# Calculated density of states near the Fermi level and maximum atomic spin moment of crystals that contain tungsten

This table lists the density of states near the Fermi level and maximum atomic spin moment of 6 crystals that contain tungsten, which I calculated with PBEsol in GPAW 26.7.0.

| crystal | DOS within 0.2 eV of the Fermi level (states/eV per atom) | max. spin moment of an atom (μB) |
|---|---|---|
| CrW2As2C (Amm2) | 0.48 | 0.619 |
| Co3Pd3PtW (P-4m2) | 0.85 | 1.150 |
| VWO4 (Cmmm) | 0.55 | 1.278 |
| FeCu2WSb2 (P4mm) | 0.74 | 1.719 |
| Co4Ni3W (P-4m2) | 0.90 | 1.858 |
| CrWSe6 (P4/mmm) | 1.00 | 1.880 |

Of all the crystals here, CrWSe6 has the highest density of states near the Fermi level (1.00 states/eV per atom) and CrW2As2C the lowest density of states near the Fermi level (0.48 states/eV per atom). I see a tendency for crystals with a larger maximum atomic spin moment to have a higher density of states near the Fermi level too, with some exceptions. Compare VWO4 with Co3Pd3PtW. With 1.278 μB against 1.150 μB, VWO4 has a larger maximum atomic spin moment, yet its density of states near the Fermi level of 0.55 states/eV per atom is lower than the 0.85 states/eV per atom of Co3Pd3PtW.